# Calculated densities of states near the Fermi level of crystals that contain tantalum

Here we look at 13 crystals that contain tantalum. Their densities of states near the Fermi level were calculated in FLEUR with LDA, and the table below shows the results. The crystal structures used here had been relaxed beforehand with r2SCAN. The column with the mean atomic mass is derived from the formula and does not come from the calculations.

| crystal | structure | mean atomic mass (u) | DOS within 0.2 eV of the Fermi level (states/eV per atom) |
|---|---|---|---|
| Ta2Mo3 | C2/m | 129.9 | 0.56 |
| TaAs | rock salt | 127.9 | 0.79 |
| Ta6CN2 | C2/m | 125.1 | 0.40 |
| TaMo2 | P4/mmm | 124.3 | 0.48 |
| TaRu6W | P4/mmm | 121.4 | 1.04 |
| TiTaGe2 | P4/mmm | 93.5 | 0.79 |
| Hf2Ta2NbC5 | Imm2 | 87.2 | 0.31 |
| TaNb2B2 | P4/mbm | 77.7 | 0.28 |
| BaTaPO2 | P4/mmm | 76.3 | 0.21 |
| TaMoN2 | Pmm2 | 76.2 | 0.39 |
| TaMoCN | Pmm2 | 75.7 | 0.12 |
| Ti2Ta3C5 | I4/mmm | 69.9 | 0.32 |
| TaVN2 | P-6m2 | 65.0 | 0.11 |

Crystals with a higher mean atomic mass tend to have a higher density of states near the Fermi level as well. You can see an exception in Ta2Mo3 and TaRu6W: Ta2Mo3 has the higher mean atomic mass of the two, 129.9 u compared with 121.4 u, and still its density of states near the Fermi level (0.56 states/eV per atom) is lower than that of TaRu6W (1.04 states/eV per atom). The density of states near the Fermi level is highest for TaRu6W, at 1.04 states/eV per atom, and lowest for TaVN2, at 0.11 states/eV per atom.